**Volume per atom and density of crystals of two elements**

The volume per atom and density given here for 6 crystals of two elements were obtained by calculation, using PBE as implemented in VASP. The mean atomic mass depends only on the formula and is listed for reference, not as a calculated result.

| crystal | structure | volume per atom (Å³) | mean atomic mass (u) | density (g/cm³) |
|---|---|---|---|---|
| TaPb | P4/nmm | 25.11 | 194.07 | 12.8 |
| Bi4Te3 | P-6m2 | 32.86 | 174.10 | 8.8 |
| In3As | I4/mmm | 25.80 | 104.85 | 6.7 |
| WGe4 | Im-3m | 20.85 | 94.87 | 7.6 |
| Sn2C | Pn-3m | 22.10 | 83.14 | 6.2 |
| NbP | NiAs type | 15.96 | 61.94 | 6.4 |

The volume per atom and the mean atomic mass tend to go together in this table: a larger volume per atom usually comes with a higher mean atomic mass. Compare Bi4Te3 with TaPb. Although Bi4Te3 has the larger volume per atom (32.86 Å³, against 25.11 Å³ for TaPb), its mean atomic mass of 174.10 u is lower than the 194.07 u of TaPb. The largest volume per atom in the table belongs to Bi4Te3, at 32.86 Å³. The smallest belongs to NbP, at 15.96 Å³.